**Computed isotopically pure lattice thermal conductivity at 300 K and formation energy for crystals that contain tin**

For 7 crystals that contain tin, the table gives the isotopically pure lattice thermal conductivity at 300 K and formation energy. The calculations used r2SCAN as implemented in VASP.

```
crystal,structure,"lattice thermal conductivity at 300 K, single isotopes (W/(m K))",formation energy (eV/atom)
Si7SnC8,F-43m,188.91,-0.154
Si7Sn,Amm2,55.80,0.087
Mg3ZnSn2O8,R-3m,21.14,-2.307
Si5Sn,P3m1,54.77,0.113
SnO2,rutile,49.05,-1.902
Si3SnO8,C2/m,20.05,-2.562
Si9Sn,I-4,40.92,0.045
```

In general, a higher formation energy goes with a higher isotopically pure lattice thermal conductivity at 300 K, with some exceptions. Compare Si5Sn and Si7SnC8. The formation energy is 0.113 eV/atom for Si5Sn and −0.154 eV/atom for Si7SnC8. The isotopically pure lattice thermal conductivity at 300 K of Si5Sn, 54.77 W/(m K), is nevertheless lower than that of Si7SnC8, 188.91 W/(m K).